Debye temperature and lattice parameter a of crystals of the Cu3Au type that contain mercury

In this section I turn to 6 crystals of the Cu3Au type that contain mercury. Their Debye temperature and lattice parameter a, as listed below, come from calculations with PET-OMAD-S that I carried out in UPET.

| crystal | elastic Debye temperature (K) | a (Å) |
|---|---|---|
| ZrHg3 | 180.14 | 4.3567 |
| Ag3Hg | 215.69 | 4.1214 |
| Ti3Hg | 266.70 | 4.0752 |
| Mg3Hg | 204.48 | 4.3617 |
| HgPd3 | 211.09 | 3.9710 |
| LaHg3 | 124.39 | 4.6755 |

No crystal in the table exceeds Ti3Hg in Debye temperature (266.70 K), and none falls below LaHg3 (124.39 K). There is a tendency, though not a strict one, for the lattice parameter a to decrease as the Debye temperature increases. Consider Ag3Hg and HgPd3. The Debye temperature is 215.69 K for Ag3Hg and 211.09 K for HgPd3, so Ag3Hg has the higher Debye temperature. Its lattice parameter a, however, is larger: 4.1214 Å, as against 3.9710 Å.